### Crystals that contain germanium: minimum direct gap and mean nearest-neighbour distance

This table gives minimum direct gap and mean nearest-neighbour distance for 12 crystals that contain germanium, all values calculated with RPBE in GPAW.

```
crystal                    minimum direct gap (eV)  mean nearest-neighbour distance (Å)
SiGe (P-6m2)                                 0.363                                2.436
SiGe (wurtzite)                              0.382                                2.442
Si3Ge (P3m1)                                 0.479                                2.408
SiGe (P-3m1)                                 0.573                                2.432
Si3Ge5 (P-43m)                               0.619                                2.459
Si3Ge (P-4m2)                                0.784                                2.405
In2Ge2O7 (Fd-3m)                             1.057                                1.990
TiGeO4 (Cmmm)                                1.206                                1.941
TiGeO3 (cubic perovskite)                    2.176                                2.118
ZrSi2GeO8 (Cmm2)                             2.254                                1.847
HfSi2GeO8 (Cmm2)                             2.292                                1.848
Si5GeC6 (P31m)                               2.456                                1.914
```

Among these crystals the mean nearest-neighbour distance is largest for Si3Ge5 (2.459 Å) and smallest for ZrSi2GeO8 (1.847 Å). Minimum direct gap and mean nearest-neighbour distance tend to move in opposite directions, a larger minimum direct gap mostly going with a smaller mean nearest-neighbour distance. Although the minimum direct gap of Si3Ge5 is larger than that of SiGe (P-6m2) (0.619 eV against 0.363 eV), its mean nearest-neighbour distance is larger (2.459 Å against 2.436 Å).